### Density of states near the Fermi level, Fermi velocity and degree of spin polarisation near the Fermi level: calculated values for crystals that contain iron

The table lists the density of states near the Fermi level, Fermi velocity and degree of spin polarisation near the Fermi level of 9 crystals that contain iron, calculated with PBEsol in Elk. No calculation is involved in the mean atomic mass, which follows from the composition given by the formula.

| crystal | structure | DOS within 0.2 eV of the Fermi level (states/eV per atom) | mean Fermi velocity (×10⁵ m/s) | degree of spin polarisation (%) | mean atomic mass (u) |
|---|---|---|---|---|---|
| AlFe | CsCl type | 1.1 | 3.3 | 71.86 | 41 |
| FeCu | P4/mmm | 1.0 | 3.5 | 57.40 | 60 |
| FeB2 | P6/mmm | 0.7 | 3.2 | 50.64 | 26 |
| FeCo | CsCl type | 0.8 | 3.7 | 60.21 | 57 |
| FePd | P4/mmm | 0.6 | 4.7 | 57.07 | 81 |
| Fe2Ni | antifluorite | 1.1 | 2.5 | 69.88 | 57 |
| FePt | P4/mmm | 0.6 | 5.1 | 33.57 | 125 |
| FeO | zinc blende | 0.9 | 1.7 | 91.95 | 36 |
| FeAg | CsCl type | 1.2 | 2.7 | 74.83 | 82 |

Crystals with a higher density of states near the Fermi level tend to have a higher degree of spin polarisation near the Fermi level. Fe2Ni and FeO run against this tendency. Although the density of states near the Fermi level of Fe2Ni is higher, 1.1 states/eV per atom as against 0.9 states/eV per atom, its degree of spin polarisation near the Fermi level (69.88 %) is lower than that of FeO (91.95 %). Of the crystals listed, FeO has the highest degree of spin polarisation near the Fermi level, 91.95 %, and FePt has the lowest, 33.57 %.